Crystals of space group Cm that contain phosphorus compared by band gaps

The table lists the band gaps of 7 crystals of space group Cm that contain phosphorus, calculated with TASK in VASP. Structures: relaxed with r2SCAN before these calculations. No calculation is needed for the mean atomic mass: the formula gives it.

| crystal | mean atomic mass (u) | band gap (eV) |
|---|---|---|
| Al2InBiP2 | 73 | 1.48 |
| Al2InAsP2 | 51 | 2.44 |
| AlIn2AsP2 | 66 | 2.14 |
| Al5Ga3As4P4 | 48 | 1.00 |
| In2BAsP2 | 63 | 0.59 |
| Al2InSbP2 | 59 | 1.92 |
| GaIn2AsP2 | 73 | 1.47 |

No clear link between mean atomic mass and band gap appears in these values. In the series Al2InAsP2 2.44 eV, Al2InSbP2 1.92 eV, Al2InBiP2 1.48 eV, one element moves down its group and the band gap falls at each step. The band gap is largest for Al2InAsP2, at 2.44 eV, and smallest for In2BAsP2, at 0.59 eV.